For 9 crystals that contain cadmium, the table reports the degree of spin polarisation near the Fermi level and net spin moment per atom as calculated with PBE in SIESTA. Before these calculations, a relaxation with PBEsol fixed the crystal structures.

| crystal | degree of spin polarisation (%) | net moment per atom (μB) |
|---|---|---|
| La2CdMoO6 (R-3) | 100.00 | 0.20 |
| CdCo4O5 (Cm) | 47.29 | 1.09 |
| CdCoPb2O4 (P4/mmm) | 60.35 | 0.23 |
| MnAlCd2 (Heusler) | 38.53 | 0.90 |
| CdCoO2 (R-3m) | 98.49 | 0.76 |
| Cd2Co3Ni3N2 (Pmmm) | 46.97 | 0.35 |
| CrCdSe2 (R3m) | 100.00 | 1.00 |
| CdFeTeSe (R3m) | 89.78 | 0.98 |
| CrCdTeSe (R3m) | 100.00 | 1.00 |

A similar degree of spin polarisation near the Fermi level does not mean a similar net spin moment per atom: CdCo4O5 has 47.29 % and 1.09 μB, Cd2Co3Ni3N2 has 46.97 % and 0.35 μB. No clear pattern connects the degrees of spin polarisation near the Fermi level in this table with the net spin moments per atom. Whether all of these crystals can be made does not follow from such calculations. Some exist only on paper.